**Point defects in crystals that contain oxygen: defect formation energy, maximum shift of a host atom and outward shift of the neighbours**

This table holds the defect formation energy, maximum shift of a host atom and outward shift of the neighbours of 14 point defects in crystals that contain oxygen. The numbers come from SevenNet-l3i5+D3(BJ) calculations run in SevenNet.

| crystal | crystal structure | defect | defect formation energy (eV) | max. shift of a host atom (Å) | mean outward shift of neighbours (Å) |
|---|---|---|---|---|---|
| Sc2AlGaO6 | R3 | Sc vacancy (site 1 of 2), cell of 39 atoms | 11.852 | 0.2 | 0.12 |
| LiAlO2 | R-3m | Al vacancy, cell of 63 atoms | 11.346 | 0.1 | 0.13 |
| Al2O3 | R-3 | Al vacancy (site 3 of 3), cell of 39 atoms | 10.934 | 0.1 | 0.13 |
| Ga4CdO7 | C2/c | Ga vacancy (site 2 of 2), cell of 23 atoms | 9.698 | 0.5 | 0.10 |
| Ti3Zn2O8 | R-3m | O vacancy (4-fold site), cell of 25 atoms | 5.951 | 0.3 | -0.04 |
| ZrTiPb2O6 | Cm | Pb vacancy (site 1 of 2), cell of 29 atoms | 4.039 | 0.4 | 0.31 |
| MgSn2O3 | P2_1/m | O vacancy (next to 4 Sn), cell of 23 atoms | 3.532 | 0.4 | -0.07 |
| AlGaO3 | R-3 | Ga-on-Al antisite, cell of 40 atoms | 3.075 | 0.1 | 0.06 |
| LaHf2AgO6 | Pmn2_1 | Ag vacancy, cell of 39 atoms | 0.305 | 0.1 | 0.07 |
| LaYAl2O6 | R32 | Y-on-La antisite, cell of 40 atoms | 0.153 | 0.1 | -0.09 |
| Ag5IO6 | R-3c | I-on-Ag antisite (6-fold site), cell of 24 atoms | 0.100 | 0.4 | 0.00 |
| Rh2O3 | R-3c | Rh vacancy, cell of 39 atoms | -0.336 | 0.2 | 0.09 |
| MgZn2O3 | P3m1 | Mg-on-Zn antisite (site 3 of 4), cell of 36 atoms | -2.519 | 0.0 | -0.02 |
| SiGeN2O | Cm | Si-on-Ge antisite, cell of 30 atoms | -2.720 | 0.2 | -0.10 |

The defect formation energy is highest for the Sc vacancy in Sc2AlGaO6 (11.852 eV) and lowest for the Si-on-Ge antisite in SiGeN2O (-2.720 eV). As a rule, a higher defect formation energy comes with a larger outward shift of the neighbours. There may be exceptions. The trend is not strict. For the O vacancy in Ti3Zn2O8 the defect formation energy is 5.951 eV, for the Rh vacancy in Rh2O3 it is -0.336 eV. So the O vacancy in Ti3Zn2O8 has the higher defect formation energy. But the outward shift of the neighbours of the O vacancy in Ti3Zn2O8 (-0.04 Å) is smaller than that of the Rh vacancy in Rh2O3 (0.09 Å). Take the 5 crystals that contain aluminium. On average, their defect formation energy is 7.472 eV. The other crystals average 2.006 eV. Each defect is neutral. Its energy counts atoms that are exchanged with the pure elements.